# Table of distance to the site's neighbours and substitution energy for point defects in crystals that contain silicon

This log entry collects the distance to the site's neighbours and substitution energy of 11 point defects in crystals that contain silicon, calculated at the PET-OMat-S level in UPET.

| crystal | crystal structure | defect | mean distance to neighbours (Å) | substitution energy (eV) |
|---|---|---|---|---|
| CdSiH6 | R-3 | Ga-doped, cell of 32 atoms | 1.75 | 1.1 |
| Si2Ge3SnN8 | Pm | Sb-doped, cell of 28 atoms | 2.00 | 4.4 |
| Si2Ge3Sn | Pmn2_1 | B-doped, cell of 24 atoms | 2.16 | 0.8 |
| HfSiO4 | I4_1/amd | Re-doped, cell of 48 atoms | 2.19 | 9.5 |
| NbSi3C4 | P3m1 | Y-doped, cell of 32 atoms | 2.27 | 0.5 |
| HfCo2Si2 | I4/mmm | As-doped, cell of 25 atoms | 2.31 | 0.7 |
| Si5Sn | P3m1 | As-doped, cell of 24 atoms | 2.45 | −0.3 |
| Si6Ge | Cm | Sb-doped, cell of 28 atoms | 2.59 | 0.9 |
| W3Si5Ge | Fmm2 | Ga-doped, cell of 27 atoms | 2.68 | 0.6 |
| WSiGe | Pmmn | Re-doped, cell of 24 atoms | 2.69 | 0.1 |
| CaSi2 | R-3m | Sr-doped, cell of 36 atoms | 3.16 | 0.3 |

On the whole, substitution energy and distance to the site's neighbours move in opposite directions. Where the substitution energy is higher, the distance to the site's neighbours is mostly smaller. Compared with Y-doped NbSi3C4, Sb-doped Si6Ge has a higher substitution energy, 0.9 eV against 0.5 eV, and nevertheless a larger distance to the site's neighbours, 2.59 Å against 2.27 Å. A further pair goes against the trend as well. Compared with Ga-doped CdSiH6, Re-doped HfSiO4 has the higher substitution energy, 9.5 eV against 1.1 eV, but its distance to the site's neighbours, at 2.19 Å, is larger than the 1.75 Å of Ga-doped CdSiH6. At the top of the range sits Re-doped HfSiO4, with a substitution energy of 9.5 eV. As-doped Si5Sn is at the bottom with −0.3 eV. For the defect energies, atoms are exchanged with the pure elements and the defects are neutral.